### Computed ionisation energy, band gap and electron affinity for a set of films with (100) faces

Each of the 8 films with (100) faces in the table has its ionisation energy, band gap and electron affinity from a calculation with optB88-vdW, run in CP2K. All calculations start from structures that had been relaxed with PBEsol.

| crystal | crystal structure | film | ionisation energy (eV) | band gap (eV) | electron affinity (eV) |
|---|---|---|---|---|---|
| CsScF4(100) | I-4m2 | 16.2 Å | 8.18 | 5.49 | 2.686 |
| ZrTiO4(100) | Pmn2_1 | 5.8 Å | 7.75 | 4.13 | 3.616 |
| Li2SnO3(100) | Cmc2_1 | 15.1 Å | 6.45 | 2.48 | 3.970 |
| HfO2(100) | – | 7 Å, O at the surface | 6.05 | 3.74 | 2.313 |
| ZnCd4Se3S2(100) | Imm2 | 6.2 Å | 5.83 | 1.71 | 4.120 |
| Al2InP3(100) | I-4m2 | 5.9 Å | 5.73 | 0.52 | 5.215 |
| Zn5TeSe2S2(100) | Imm2 | 8.0 Å | 5.40 | 1.47 | 3.930 |
| Si2Ge(100) | C2/m | 5.8 Å, H-capped | 5.10 | 1.65 | 3.450 |

In general, the band gap is larger where the ionisation energy is higher, though not in every case. Al2InP3(100) and Si2Ge(100) go against the tendency. With 5.73 eV against 5.10 eV, the ionisation energy of Al2InP3(100) is higher, while its band gap, 0.52 eV, is smaller than that of Si2Ge(100), 1.65 eV. CsScF4(100) has the largest band gap in the table, 5.49 eV, and Al2InP3(100) has the smallest, at 0.52 eV.